### Calculated band gap, volume per atom and density of states near the Fermi level for crystals that contain gallium

This data set lists the band gap, volume per atom and density of states near the Fermi level of 17 crystals that contain gallium, all calculated with LDA in Quantum ESPRESSO 7.5.

| crystal | structure | band gap (eV) | volume per atom (Å³) | DOS within 0.2 eV of the Fermi level (states/eV per atom) |
|---|---|---|---|---|
| GaSi | NiAs type | 0.00 | 17.216 | 0.42 |
| GaIn2AsN2 | P3m1 | 0.00 | 17.100 | 0.09 |
| Ga3InAs2N2 | Amm2 | 0.00 | 17.045 | 0.18 |
| Ga2Pt | antifluorite | 0.00 | 16.826 | 0.38 |
| Ga2InCu | P4/mmm | 0.00 | 16.677 | 0.40 |
| ScGa3 | Cu3Au type | 0.00 | 16.030 | 0.42 |
| TaGa3 | Cu3Au type | 0.00 | 15.264 | 0.63 |
| Ga2FeMoGe2 | P-4m2 | 0.00 | 15.129 | 0.74 |
| SrGaSO2 | P4/mmm | 0.00 | 14.550 | 0.95 |
| GaMo3 | Pm-3n | 0.00 | 14.515 | 0.43 |
| AlGa3SbN3 | P3m1 | 0.00 | 14.438 | 0.17 |
| SrGa2H2 | P-3m1 | 0.00 | 14.408 | 0.05 |
| GaPt | P2_13 | 0.00 | 14.388 | 0.20 |
| Li2GaPt | F-43m | 0.00 | 12.883 | 0.33 |
| AlGa2Co2 | P-3m1 | 0.00 | 12.829 | 0.77 |
| Mn2CrGaN | P4/mmm | 0.00 | 10.231 | 0.96 |
| GaCo2CuO4 | C2/m | 0.00 | 9.659 | 0.27 |

There is no clear connection between the density of states near the Fermi level and the volume per atom among these crystals.

These results do not tell whether every crystal listed can actually be made. Some are known only from calculations.